## The outward shift of the neighbours, defect formation energy and maximum shift of a host atom of point defects in crystals that contain antimony

Below are 10 point defects in crystals that contain antimony with their outward shift of the neighbours, defect formation energy and maximum shift of a host atom, each calculated with PBE using VASP 6.6.1.

| crystal | crystal structure | defect | mean outward shift of neighbours (Å) | defect formation energy (eV) | max. shift of a host atom (Å) |
|---|---|---|---|---|---|
| Rb2Mg2BiSb | P4mm | Sb-on-Bi antisite, cell of 24 atoms | -0.01 | -0.313 | 0.03 |
| La2CuAgSb4 | P-4m2 | Sb vacancy (site 2 of 3), cell of 31 atoms | -0.02 | 1.207 | 0.06 |
| Cu3SbS4 | I-42m | Cu vacancy (site 1 of 2), cell of 31 atoms | -0.03 | 0.737 | 0.08 |
| BiSbTe3 | – | Bi-on-Sb antisite, sheet, cell of 20 atoms | 0.05 | -0.262 | 0.08 |
| GaIn3Sb2As2 | P-4m2 | Ga-on-In antisite (next to 4 As), cell of 32 atoms | -0.13 | -0.010 | 0.14 |
| B2SbAs | R3m | B vacancy (next to 3 As and 1 Sb), cell of 27 atoms | -0.01 | 1.420 | 0.21 |
| Fe2BiSbO6 | R3 | Sb-on-Fe antisite (6-fold site), cell of 30 atoms | 0.00 | 1.189 | 0.32 |
| Ga4SbAs2P | P3m1 | Ga vacancy (next to 1 As and 3 Sb), cell of 31 atoms | -0.34 | 1.434 | 0.37 |
| Al5Ga3Sb4P4 | R3m | Ga vacancy (site 2 of 3), cell of 47 atoms | -0.35 | 1.628 | 0.43 |
| BiSbTe2S | – | Sb vacancy, sheet, cell of 19 atoms | 0.33 | 1.566 | 0.86 |

If you sort the crystals by maximum shift of a host atom, the defect formation energy mostly increases along with it, though a few crystals break the pattern. Compare the Ga-on-In antisite in GaIn3Sb2As2 and the Sb vacancy in La2CuAgSb4. The maximum shift of a host atom is larger for the Ga-on-In antisite in GaIn3Sb2As2 (0.14 Å against 0.06 Å), but the defect formation energy of the Ga-on-In antisite in GaIn3Sb2As2 is lower (-0.010 eV against 1.207 eV), contrary to the trend. The maximum shift of a host atom is largest for the Sb vacancy in BiSbTe2S, with 0.86 Å, and smallest for the Sb-on-Bi antisite in Rb2Mg2BiSb, with 0.03 Å. For the defect energies, the defects are neutral and atoms are exchanged with the pure elements.